# Calculated gap between filled and empty levels and maximum shift of a host atom of point defects in crystals that contain sulfur

Below are 17 point defects in crystals that contain sulfur with their gap between filled and empty levels and maximum shift of a host atom, each calculated with PBEsol using VASP 6.6.1.

```json
[
  {"crystal": "Cd3HgS4", "crystal structure": "P3m1", "defect": "Hg-on-Cd antisite (site 3 of 3), cell of 32 atoms", "gap between filled and empty levels (eV)": 0.4, "max. shift of a host atom (Å)": 0.03},
  {"crystal": "PtS2", "crystal structure": "–", "defect": "S-on-Pt antisite, sheet, cell of 36 atoms", "gap between filled and empty levels (eV)": 0.8, "max. shift of a host atom (Å)": 0.07},
  {"crystal": "Mg3ZnS3O", "crystal structure": "Amm2", "defect": "Mg-on-Zn antisite, cell of 32 atoms", "gap between filled and empty levels (eV)": 2.2, "max. shift of a host atom (Å)": 0.08},
  {"crystal": "MgAl2S4", "crystal structure": "Pnma", "defect": "Al-on-Mg antisite, cell of 28 atoms", "gap between filled and empty levels (eV)": 0.0, "max. shift of a host atom (Å)": 0.09},
  {"crystal": "Mg3ZnS4", "crystal structure": "Cmmm", "defect": "Mg vacancy (site 2 of 2), cell of 31 atoms", "gap between filled and empty levels (eV)": 0.0, "max. shift of a host atom (Å)": 0.13},
  {"crystal": "Cd8SeS7", "crystal structure": "Cmmm", "defect": "S vacancy (site 2 of 3), cell of 31 atoms", "gap between filled and empty levels (eV)": 0.0, "max. shift of a host atom (Å)": 0.14},
  {"crystal": "ZnCd3Se2S2", "crystal structure": "R3m", "defect": "Zn-on-Cd antisite (site 1 of 3), cell of 32 atoms", "gap between filled and empty levels (eV)": 0.7, "max. shift of a host atom (Å)": 0.15},
  {"crystal": "SnSeS", "crystal structure": "I4_1md", "defect": "H interstitial, cell of 25 atoms", "gap between filled and empty levels (eV)": 0.0, "max. shift of a host atom (Å)": 0.18},
  {"crystal": "Zn2Hg2SeS3", "crystal structure": "P3m1", "defect": "Zn-on-Hg antisite (next to 1 S and 3 Se), cell of 32 atoms", "gap between filled and empty levels (eV)": 0.0, "max. shift of a host atom (Å)": 0.25},
  {"crystal": "Mg3Cd3SeS5", "crystal structure": "P3m1", "defect": "H interstitial, cell of 37 atoms", "gap between filled and empty levels (eV)": 0.0, "max. shift of a host atom (Å)": 0.28},
  {"crystal": "CuAgS", "crystal structure": "Cmcm", "defect": "Cu vacancy, cell of 23 atoms", "gap between filled and empty levels (eV)": 0.0, "max. shift of a host atom (Å)": 0.30},
  {"crystal": "Mg3HgTe3S", "crystal structure": "P3m1", "defect": "S vacancy, cell of 31 atoms", "gap between filled and empty levels (eV)": 0.9, "max. shift of a host atom (Å)": 0.58},
  {"crystal": "ZnS", "crystal structure": "zinc blende", "defect": "H interstitial, cell of 33 atoms", "gap between filled and empty levels (eV)": 0.0, "max. shift of a host atom (Å)": 0.58},
  {"crystal": "Zn3SeS2", "crystal structure": "R3m", "defect": "S vacancy (site 1 of 2), cell of 23 atoms", "gap between filled and empty levels (eV)": 1.3, "max. shift of a host atom (Å)": 0.64},
  {"crystal": "CdS", "crystal structure": "P6_3mc", "defect": "S vacancy (site 1 of 2), cell of 31 atoms", "gap between filled and empty levels (eV)": 1.2, "max. shift of a host atom (Å)": 0.68},
  {"crystal": "Hg4Te3S", "crystal structure": "Pmm2", "defect": "H interstitial, cell of 33 atoms", "gap between filled and empty levels (eV)": 0.0, "max. shift of a host atom (Å)": 0.84},
  {"crystal": "HgS", "crystal structure": "zinc blende", "defect": "Hg interstitial, cell of 33 atoms", "gap between filled and empty levels (eV)": 0.0, "max. shift of a host atom (Å)": 1.41}
]
```

The gap between filled and empty levels and the maximum shift of a host atom do not show any clear connection across these crystals. The maximum shift of a host atom spans from 0.03 Å for the Hg-on-Cd antisite in Cd3HgS4 to 1.41 Å for the Hg interstitial in HgS.